## Minimum direct gaps in crystals of four elements

For 12 crystals of four elements I give here the minimum direct gaps. The values come from my own calculations with HSE06, run in the unnamed plane-wave code. The structures used here had been relaxed beforehand with PBE, not with the method of the calculations themselves. The column of mean atomic mass needs no calculation, since the formula fixes it.

| crystal | structure | mean atomic mass (u) | minimum direct gap (eV) |
|---|---|---|---|
| ZnHgTeS | P-4m2 | 106.4 | 0.6 |
| Zn3Cd2Te3Se2 | R3m | 96.2 | 1.0 |
| Zr2HfTiSe8 | P-4m2 | 86.7 | 0.9 |
| Sn2Pb2N3F3 | Pmmm | 75.1 | 0.7 |
| AlGaInAs3 | P3m1 | 72.7 | 0.8 |
| Ba2SrHf3O9 | P4/mmm | 69.4 | 5.4 |
| Cu2ZnSnS4 | I-4 | 54.9 | 1.1 |
| Ba2ZnMoO6 | Fm-3m | 53.2 | 3.6 |
| BaSrZr2O6 | Cmmm | 50.3 | 4.9 |
| LiGaAsCl | I2_12_12_1 | 46.8 | 1.9 |
| Sr4VAlO8 | C2/m | 39.7 | 2.5 |
| YAl2GaN4 | I4/mmm | 33.6 | 2.7 |

A higher mean atomic mass mostly goes with a smaller minimum direct gap in this table. Compare Ba2SrHf3O9 and LiGaAsCl. Although the mean atomic mass of Ba2SrHf3O9 (69.4 u) is higher than that of LiGaAsCl (46.8 u), the minimum direct gap of Ba2SrHf3O9 (5.4 eV) is larger than that of LiGaAsCl (1.9 eV).